Calculations with PBEsol in GPAW yielded the density of states near the Fermi level and formation energy of 13 crystals of space group Imma, which are listed below. The mean atomic mass listed in the table follows from the composition and requires no calculation.

```
crystal  DOS within 0.2 eV of the Fermi level (states/eV per atom)  mean atomic mass (u)  formation energy (eV/atom)
ZrWMo                                                        0.502                123.67                      -0.134
InCuAg                                                       0.288                 95.41                       0.029
TiMoN                                                        0.610                 52.61                      -0.952
ZrNbW                                                        1.018                122.66                      -0.040
NbCoCu                                                       1.270                 71.80                      -0.011
LaVO3                                                        0.555                 47.57                      -2.968
CdCuAg                                                       0.344                 94.61                       0.049
TiTaMo                                                       0.853                108.26                      -0.062
AlGaS3                                                       0.119                 38.58                      -0.724
CaZn2                                                        0.522                 56.95                      -0.274
Sn2C                                                         0.402                 83.14                       0.608
ZrTaW                                                        1.086                152.00                      -0.063
ZrAlAg                                                       1.187                 75.36                      -0.332
```

The density of states near the Fermi level ranges from 0.119 states/eV per atom for AlGaS3 to 1.270 states/eV per atom for NbCoCu. A comparison of the mean atomic mass with the density of states near the Fermi level reveals no clear trend for the crystals listed. Comparable values of the mean atomic mass (123.67 u for ZrWMo, 122.66 u for ZrNbW) are accompanied by distinctly different values of the density of states near the Fermi level (0.502 states/eV per atom and 1.018 states/eV per atom). For the 4 crystals that contain zirconium, the mean density of states near the Fermi level amounts to 0.948 states/eV per atom. The remaining crystals average 0.551 states/eV per atom.